Table of density, bulk modulus, longitudinal speed of sound and lattice parameter a for crystals with the rock-salt structure that contain oxygen

The following density, bulk modulus, longitudinal speed of sound and lattice parameter a of 12 crystals with the rock-salt structure that contain oxygen were calculated with MACE at the MACE-MPA-0 level.

```
crystal  density (g/cm³)  bulk modulus (GPa)  longitudinal speed of sound (km/s)  a (Å)
CaO                3.301               106.6                                7.93  4.832
MgO                3.471               147.8                                9.30  4.257
SrO                4.902                86.2                                5.74  5.198
GeO                5.373               181.3                                6.56  4.785
TiO                5.489               217.6                                7.54  4.260
BaO                5.828                63.8                                4.33  5.591
ZnO                6.638               182.6                                6.40  4.334
LaO                7.757               163.0                                5.67  5.100
CdO                7.842               122.9                                4.78  4.773
CeO                8.369               183.1                                5.74  4.985
EuO                8.493                98.0                                4.61  5.083
PbO               10.110                93.5                                3.68  5.273
```

Among these crystals, the highest longitudinal speed of sound belongs to MgO and the lowest longitudinal speed of sound to PbO. As a rule, though not strictly, the longitudinal speed of sound falls as the density rises in this table. The tendency does not hold for CeO and BaO. With a higher density (8.369 g/cm³ against 5.828 g/cm³), CeO still has a higher longitudinal speed of sound (5.74 km/s against 4.33 km/s). Going down the group in MgO 9.30 km/s, CaO 7.93 km/s, SrO 5.74 km/s, BaO 4.33 km/s, the longitudinal speed of sound drops at every step.